This brief covers 14 crystals of space group R32. Their shear modulus and volume per atom were calculated with PET-OMAD-S, run in UPET 0.3.1.

```
crystal     shear modulus (GPa)  volume per atom (Å³)
Mo3P2C                   134.38                  12.8
TaW2N3                   156.97                  10.3
Ni3S2                     59.67                  12.8
GaInS3                    27.76                  20.0
Ta3PC2                   105.94                  12.8
Ta3P2C                   116.81                  14.1
Zr5Be                     24.91                  20.3
Mo3PC2                   165.90                  11.6
Sc5AlN6                   76.06                  12.6
Mg6As2PBr3                14.90                  25.2
AlInS3                    35.87                  19.5
Ru11Mo                   176.99                  13.5
Nb3V3As2                  84.98                  14.7
Ni3Se2                    51.92                  14.5
```

The largest volume per atom belongs to Mg6As2PBr3 and the smallest volume per atom to TaW2N3. Where the shear modulus is higher, the volume per atom is mostly smaller. Ru11Mo and Sc5AlN6 run against this: Ru11Mo has the higher shear modulus (176.99 GPa against 76.06 GPa), yet its volume per atom is larger, 13.5 Å³ against 12.6 Å³. The 3 crystals that contain tantalum have a mean volume per atom of 12.4 Å³, against 16.1 Å³ for the others.